## Crystals of space group Cm that contain carbon compared by shear modulus and Debye temperature

Listed below are 20 crystals of space group Cm that contain carbon, each with its shear modulus and Debye temperature, all calculated with PET-MAD-S 1.6 as implemented in UPET 0.3.1.

```
crystal      shear modulus (GPa)  elastic Debye temperature (K)
Ag3Te2C3SN3                  5.0                         134.00
Ge3Sn5C2                    29.9                         260.08
Si8GeSn6C                   34.0                         318.69
TaSi4Ge4C                   37.3                         334.84
Si4Ge5Sn2C                  43.6                         363.27
Si2Ge2SnC                   52.3                         406.84
Si7Ge2Sn3C2                 49.9                         415.12
Si7GeSn3C3                  50.5                         429.98
ZrHf5CN5                   143.1                         490.91
Ta4NbMoC6                  137.5                         496.74
Ta2Nb2CN3                  130.6                         506.47
Hf3NbC2N2                  152.8                         517.43
Zr2Ta4WC7                  151.2                         517.53
TiWCN                      128.2                         534.57
Hf4TaNb2C7                 172.2                         554.78
Si2Ge3C7                    68.4                         586.40
Hf2Ti2CN3                  159.0                         602.67
Ta4VCN4                    223.7                         614.44
Si5GePbC5                  105.8                         637.70
Si5GeSnC5                  121.0                         750.42
```

Within this set, the highest Debye temperature belongs to Si5GeSnC5 (750.42 K), while the lowest Debye temperature is found for Ag3Te2C3SN3 (134.00 K). As a rule, though with some exceptions, the crystals with a higher Debye temperature are also those with a higher shear modulus. Si5GePbC5 departs from this tendency. Its Debye temperature is higher than that of Hf3NbC2N2 (637.70 K against 517.43 K), yet its shear modulus is lower (105.8 GPa against 152.8 GPa).